**Calculated distance to the site's neighbours, substitution energy and change in volume per atom of bismuth-doped crystals that contain sulfur**

The table lists the distance to the site's neighbours, substitution energy and change in volume per atom of 7 bismuth-doped crystals that contain sulfur. All values were calculated with PBE+D3(BJ) in the unnamed plane-wave code.

| crystal | crystal structure | defect | mean distance to neighbours (Å) | substitution energy (eV) | change in volume (%) |
|---|---|---|---|---|---|
| Mo4Te3Se2S3 | Cm | Bi-doped, cell of 24 atoms | 2.8821 | 1.1 | -0.22 |
| In4TeSeS2 | P3m1 | Bi-doped, cell of 32 atoms | 2.8898 | 2.0 | 1.08 |
| ZrSnSe2S2 | P2/m | Bi-doped, cell of 24 atoms | 3.0329 | 1.0 | 1.41 |
| WSeS | C2/m | Bi-doped, cell of 24 atoms | 2.8740 | 2.4 | 2.70 |
| Pt3Se4S2 | P-3m1 | Bi-doped, cell of 36 atoms | 2.7840 | 1.2 | 3.42 |
| W2SeS3 | C2/m | Bi-doped, cell of 24 atoms | 2.6733 | 6.0 | 5.13 |
| WMoSeS3 | P3m1 | Bi-doped, cell of 24 atoms | 2.6337 | 5.8 | 5.30 |

Of all the crystals, Bi-doped ZrSnSe2S2 has the largest distance to the site's neighbours (3.0329 Å). Bi-doped WMoSeS3 has the smallest distance to the site's neighbours (2.6337 Å). Crystals with a larger distance to the site's neighbours mostly have a smaller change in volume per atom. This is a trend, not a strict rule. Compare Bi-doped ZrSnSe2S2 with Bi-doped Mo4Te3Se2S3. The distance to the site's neighbours is larger for Bi-doped ZrSnSe2S2 (3.0329 Å) than for Bi-doped Mo4Te3Se2S3 (2.8821 Å). But the change in volume per atom of Bi-doped ZrSnSe2S2 (1.41 %) is larger than that of Bi-doped Mo4Te3Se2S3 (-0.22 %). The mean distance to the site's neighbours is 2.7270 Å for the 3 crystals that contain tungsten. It is 2.8972 Å for the other crystals.